The density of states near the Fermi level, outward shift of the neighbours and defect formation energy shown for these 10 indium vacancies are calculated values, obtained with r2SCAN in VASP.

<table>
<tr><th>crystal</th><th>crystal structure</th><th>defect</th><th>DOS within 0.4 eV of the Fermi level (states/eV per atom)</th><th>mean outward shift of neighbours (Å)</th><th>defect formation energy (eV)</th></tr>
<tr><td>LuInAu2</td><td>Heusler</td><td>In vacancy, cell of 31 atoms</td><td>0.398</td><td>-0.2</td><td>1.6</td></tr>
<tr><td>LiIn</td><td>CsCl type</td><td>In vacancy, cell of 31 atoms</td><td>0.300</td><td>-0.1</td><td>0.9</td></tr>
<tr><td>InAg3</td><td>P-3m1</td><td>In vacancy, cell of 35 atoms</td><td>0.299</td><td>-0.1</td><td>0.2</td></tr>
<tr><td>Hf2InC</td><td>P6_3/mmc</td><td>In vacancy, cell of 31 atoms</td><td>0.350</td><td>0.0</td><td>3.1</td></tr>
<tr><td>InTe</td><td>rock salt</td><td>In vacancy, cell of 31 atoms</td><td>0.415</td><td>0.0</td><td>0.4</td></tr>
<tr><td>InNi3Sn2</td><td>P6/mmm</td><td>In vacancy, cell of 35 atoms</td><td>0.467</td><td>0.0</td><td>2.4</td></tr>
<tr><td>In2TeSe</td><td>R-3m</td><td>In vacancy, cell of 27 atoms</td><td>0.395</td><td>0.0</td><td>0.0</td></tr>
<tr><td>La3InN</td><td>Pm-3m</td><td>In vacancy, cell of 39 atoms</td><td>0.644</td><td>0.1</td><td>3.8</td></tr>
<tr><td>TaNbIn2N4</td><td>P-6m2</td><td>In vacancy, cell of 31 atoms</td><td>0.278</td><td>0.1</td><td>-1.1</td></tr>
<tr><td>YIn3N4</td><td>Pm-3m</td><td>In vacancy, cell of 31 atoms</td><td>0.529</td><td>0.2</td><td>4.2</td></tr>
</table>

Sorting the table by density of states near the Fermi level reveals a broad trend: crystals with a higher density of states near the Fermi level mostly have a higher defect formation energy too. One pair that goes against it is the In vacancy in InTe and the In vacancy in Hf2InC. Although the In vacancy in InTe has the higher density of states near the Fermi level, 0.415 states/eV per atom compared with 0.350 states/eV per atom, its defect formation energy of 0.4 eV is lower than the 3.1 eV of the In vacancy in Hf2InC. Across the table, densities of states near the Fermi level run from 0.278 states/eV per atom for the In vacancy in TaNbIn2N4 to 0.644 states/eV per atom for the In vacancy in La3InN. A mean density of states near the Fermi level of 0.484 states/eV per atom for the 3 crystals that contain nitrogen stands against 0.375 states/eV per atom for all the others. These are neutral defects. Their energies are calculated for atoms exchanged with the pure elements.